For 7 crystals of space group Pnnm I calculated the density of states near the Fermi level and lattice parameter b with PBEsol, using ABINIT 10.8.3, and collected the results below.

```json
[
  {"crystal": "W2C", "DOS within 0.2 eV of the Fermi level (states/eV per atom)": 0.50, "b (Å)": 5.243},
  {"crystal": "CoS2", "DOS within 0.2 eV of the Fermi level (states/eV per atom)": 0.54, "b (Å)": 5.401},
  {"crystal": "PtS2", "DOS within 0.2 eV of the Fermi level (states/eV per atom)": 0.44, "b (Å)": 5.466},
  {"crystal": "IrS2", "DOS within 0.2 eV of the Fermi level (states/eV per atom)": 0.78, "b (Å)": 5.627},
  {"crystal": "CoSe2", "DOS within 0.2 eV of the Fermi level (states/eV per atom)": 0.84, "b (Å)": 5.729},
  {"crystal": "TaS2", "DOS within 0.2 eV of the Fermi level (states/eV per atom)": 0.54, "b (Å)": 6.184},
  {"crystal": "CoTe2", "DOS within 0.2 eV of the Fermi level (states/eV per atom)": 0.89, "b (Å)": 6.224}
]
```

Density of states near the Fermi level and lattice parameter b tend to move together here. The crystals with a higher density of states near the Fermi level mostly show a larger lattice parameter b. Compare IrS2 and TaS2: IrS2 has a density of states near the Fermi level of 0.78 states/eV per atom and TaS2 one of 0.54 states/eV per atom, so IrS2 has the higher density of states near the Fermi level. Its lattice parameter b is smaller, though: 5.627 Å for IrS2, 6.184 Å for TaS2.